# A computational survey of volume per atom and density in crystals of space group I4/mmm

This table collects r2SCAN results for the volume per atom and density of 8 crystals of space group I4/mmm. I performed the calculations with the unnamed code. The mean atomic mass is taken from the formula of each crystal and does not come from the computations.

\begin{tabular}{lrrr}
\hline
crystal & mean atomic mass (u) & volume per atom (Å³) & density (g/cm³) \\
\hline
Ca & 40 & 43.33 & 1.5 \\
I & 127 & 41.02 & 5.1 \\
Pb & 207 & 31.23 & 11.0 \\
CaHg2Ge2 & 117 & 23.73 & 8.2 \\
Ti & 48 & 17.19 & 4.6 \\
Zn2As & 69 & 16.95 & 6.7 \\
Hf2N & 124 & 14.73 & 13.9 \\
WSi2 & 80 & 13.42 & 9.9 \\
\hline
\end{tabular}

I observe a tendency for the density to increase along with the mean atomic mass, with some exceptions. Compare I and WSi2. The mean atomic mass of I is higher (127 u against 80 u), but its density is lower (5.1 g/cm³ against 9.9 g/cm³), contrary to the tendency. The lower density of I compared with WSi2 comes from its larger volume per atom, 41.02 Å³ against 13.42 Å³. Density equals the mean atomic mass over the volume per atom, so the extra room outweighs the heavier atoms of I. In terms of density, Hf2N (13.9 g/cm³) and Ca (1.5 g/cm³) mark the two ends of the set.